This entry gives net spin moment per atom and volume per atom for 6 crystals that contain gold. The values come from PBE calculations in GPAW.

```
crystal,structure,net moment per atom (μB),volume per atom (Å³)
MnAuP,P-62m,1.32,16.6
K2FeAuH6,P4/mmm,0.22,12.5
Cd3CoAgAu3,P4mm,0.18,18.1
MnAu4O4,I-42m,0.08,16.4
FeAuTe2,P-3m1,0.00,21.6
MnAuSb,I-4m2,0.00,22.3
```

The largest volume per atom is that of MnAuSb, at 22.3 Å³. The smallest volume per atom is that of K2FeAuH6, at 12.5 Å³. A larger volume per atom mostly goes with a smaller net spin moment per atom in this table.

An example that breaks the trend is MnAuP, whose volume per atom of 16.6 Å³ is larger than the 12.5 Å³ of K2FeAuH6, but whose net spin moment per atom of 1.32 μB is larger than the 0.22 μB of K2FeAuH6. For MnAuP and MnAu4O4, the volume per atom is close (16.6 Å³, 16.4 Å³). The net spin moment per atom is 1.32 μB for MnAuP and 0.08 μB for MnAu4O4.